Calculated with PBE+D3(BJ) in the unnamed code, the effective electron mass, Poisson's ratio and shear modulus of 7 crystals of three elements are collected in the table below.

\begin{tabular}{lrrrr}
\hline
crystal & structure & electron mass (mₑ) & Poisson's ratio & shear modulus (GPa) \\
\hline
GaIn3Se4 & Cm & 0.07 & 0.26 & 15 \\
GaIn2Se3 & P1 & 0.08 & 0.26 & 16 \\
Ga3InSe4 & P2\_1/m & 0.10 & 0.25 & 17 \\
GeSnS4 & I4\_1/a & 0.20 & 0.28 & 15 \\
ZnSnF6 & Pm & 0.47 & 0.37 & 16 \\
CsRb5O6 & Imm2 & 0.66 & 0.34 & 10 \\
ZrPtS4 & P-1 & 0.90 & 0.29 & 18 \\
\hline
\end{tabular}

In most cases, the crystals whose Poisson's ratio is higher also have a larger effective electron mass. Not every pair follows this. For ZnSnF6, the Poisson's ratio is higher than for ZrPtS4 (0.37 against 0.29), but the effective electron mass is smaller (0.47 mₑ against 0.90 mₑ). With 0.90 mₑ, ZrPtS4 has the largest effective electron mass listed, while GaIn3Se4 has the smallest at 0.07 mₑ.